This table collects 13 films with (100) faces. Their band gap, surface energy and electron affinity were calculated with GPAW at the PBEsol level.

| crystal | crystal structure | film | band gap (eV) | surface energy (J/m²) | electron affinity (eV) |
|---|---|---|---|---|---|
| ZnSiN2(100) | Pna2_1 | 5.2 Å | 2.304 | 1.86 | 3.305 |
| Ga4InAs5(100) | I-4 | 9.1 Å | 0.841 | 0.91 | 4.146 |
| Al3AsP2(100) | Imm2 | 7.8 Å | 1.207 | 0.91 | 4.443 |
| WO3(100) | P4/ncc | 13.2 Å | 1.059 | 0.89 | 7.555 |
| AlInP2(100) | P-4m2 | 6.0 Å | 0.348 | 0.88 | 4.989 |
| In2CuAgS4(100) | I-4 | 11.2 Å | 0.984 | 0.81 | 4.150 |
| BaZnSO(100) | Cmcm | 5.9 Å | 2.009 | 0.78 | 2.617 |
| Al2GaAs3(100) | Imm2 | 4.0 Å | 1.745 | 0.64 | 3.782 |
| Al3Sb2P(100) | Imm2 | 4.2 Å | 1.585 | 0.58 | 3.828 |
| ZnHgSe2(100) | Pna2_1 | 14.3 Å | 0.730 | 0.26 | 4.746 |
| K5Br2Cl3(100) | Immm | 9.0 Å | 4.203 | 0.26 | 1.549 |
| TaBiTe4(100) | Pmn2_1 | 3.9 Å | 1.804 | 0.22 | 3.712 |
| Ca3H2I4(100) | I4/mmm | 8.9 Å | 3.233 | 0.14 | 3.001 |

Looking at band gap and electron affinity side by side, most crystals with a larger band gap show a smaller electron affinity. The trend does not hold for Al3AsP2(100) and Ga4InAs5(100). Al3AsP2(100) has a larger band gap than Ga4InAs5(100) (1.207 eV and 0.841 eV). Its electron affinity of 4.443 eV is still larger than the 4.146 eV of Ga4InAs5(100). The same happens with WO3(100) and ZnHgSe2(100). Although WO3(100) has a larger band gap than ZnHgSe2(100) (1.059 eV versus 0.730 eV), its electron affinity of 7.555 eV is larger than that of ZnHgSe2(100), which is 4.746 eV.